Here we look at 11 point defects in crystals that contain nitrogen. For each one, the table gives the density of states near the Fermi level, distance to the site's neighbours and change in volume per atom as calculated with PBEsol using VASP 6.6.1.

\begin{tabular}{lrrrrr}
\hline
crystal & crystal structure & defect & DOS within 0.4 eV of the Fermi level (states/eV per atom) & mean distance to neighbours (Å) & change in volume (\%) \\
\hline
Ti2CN & R-3m & 25\% Pb & 0.19 & 2.63 & 17.976 \\
Nb3Mo3C5N & P31m & 11.1\% Bi & 0.43 & 2.45 & 1.801 \\
TaNb4N5 & P-6m2 & 8.33\% Bi & 0.20 & 2.42 & 2.609 \\
NbN & WC type & 12.5\% S & 0.17 & 2.33 & 5.381 \\
ZrNbCN & R3m & 14.3\% B & 0.32 & 2.27 & 0.676 \\
YSc2N3 & P-3m1 & Zr-doped, cell of 24 atoms & 0.08 & 2.25 & 0.123 \\
HfTiN2 & P-3m1 & 11.1\% Ta & 0.37 & 2.23 & -0.449 \\
ZrN & rock salt & Ti-doped, cell of 32 atoms & 0.32 & 2.22 & -1.150 \\
Ti7CN6 & R-3m & 16.7\% O & 0.41 & 2.19 & 0.604 \\
HfTi4N5 & I4/m & 25\% Zr & 0.42 & 2.18 & 0.210 \\
WN & wurtzite & 25\% Ti & 0.52 & 1.91 & 0.408 \\
\hline
\end{tabular}

Looking down the column, Ti2CN with 25% Pb has the largest change in volume per atom in the table (17.976 %), while Ti-doped ZrN has the smallest (-1.150 %). One trend stands out: when the distance to the site's neighbours is larger, the change in volume per atom is in most cases larger too. Not every pair follows it. Compare Zr-doped YSc2N3 and Ti7CN6 with 16.7% O: the distance to the site's neighbours of Zr-doped YSc2N3 is 2.25 Å, that of Ti7CN6 with 16.7% O is 2.19 Å, but for the change in volume per atom we find 0.123 % for Zr-doped YSc2N3 and 0.604 % for Ti7CN6 with 16.7% O, so the change in volume per atom of Zr-doped YSc2N3 is smaller.